For 17 crystals that contain yttrium, the density, mean nearest-neighbour distance and density of states near the Fermi level were calculated with PBEsol in VASP 6.6.1. The results are listed in the table below. No calculation is involved in the mean atomic mass, which follows from the composition given by the formula.

| crystal | density (g/cm³) | mean nearest-neighbour distance (Å) | DOS within 0.2 eV of the Fermi level (states/eV per atom) | mean atomic mass (u) |
|---|---|---|---|---|
| YPdSn (half-Heusler) | 7.42 | 2.837 | 1.2 | 105 |
| YCoS3 (cubic perovskite) | 4.74 | 2.385 | 1.1 | 49 |
| YFe5 (P6/mmm) | 7.59 | 2.471 | 0.9 | 61 |
| LiY2Pt (Heusler) | 7.50 | 3.012 | 0.8 | 95 |
| YCdPd (P-62m) | 8.13 | 2.843 | 0.7 | 103 |
| Y2Re4GeSnC2 (Amm2) | 11.31 | 2.227 | 0.6 | 114 |
| YPt2 (cubic Laves) | 14.55 | 2.838 | 0.6 | 160 |
| YZnSn (P6_3/mmc) | 6.96 | 2.816 | 0.4 | 91 |
| LaYAu2Bi4 (P4mm) | 11.60 | 3.108 | 0.4 | 182 |
| LuYAu2Bi4 (P4mm) | 12.44 | 3.080 | 0.4 | 187 |
| YCrGe3 (P6_3/mmc) | 6.84 | 2.555 | 0.4 | 72 |
| YNi2SiB2 (I4/mmm) | 5.62 | 2.123 | 0.3 | 43 |
| LuYMgGe2 (Cmmm) | 6.83 | 2.720 | 0.3 | 87 |
| Y2PICl2 (Pmmm) | 3.98 | 2.768 | 0.2 | 68 |
| YHfC4 (Pmmm) | 8.66 | 1.887 | 0.2 | 53 |
| YSc3Sb4 (R-3m) | 5.78 | 2.926 | 0.2 | 89 |
| Y4BiAsO4 (C2/m) | 6.26 | 2.428 | 0.1 | 70 |

There is a general tendency for the mean nearest-neighbour distance to be larger where the mean atomic mass is higher. Compare Y2Re4GeSnC2 (mean atomic mass 114 u, mean nearest-neighbour distance 2.227 Å) with Y2PICl2 (mean atomic mass 68 u, mean nearest-neighbour distance 2.768 Å). The mean atomic mass is higher for Y2Re4GeSnC2, but the mean nearest-neighbour distance is smaller, contrary to the tendency. Another exception is YPdSn. Its mean atomic mass of 105 u is higher than the 89 u of YSc3Sb4, yet its mean nearest-neighbour distance, 2.837 Å, is smaller than that of YSc3Sb4 (2.926 Å). No crystal in the table exceeds the mean nearest-neighbour distance of LaYAu2Bi4, which is 3.108 Å, and none falls below that of YHfC4, which is 1.887 Å.

A calculated result does not establish that a crystal can be made, and some of the crystals considered here exist only on paper.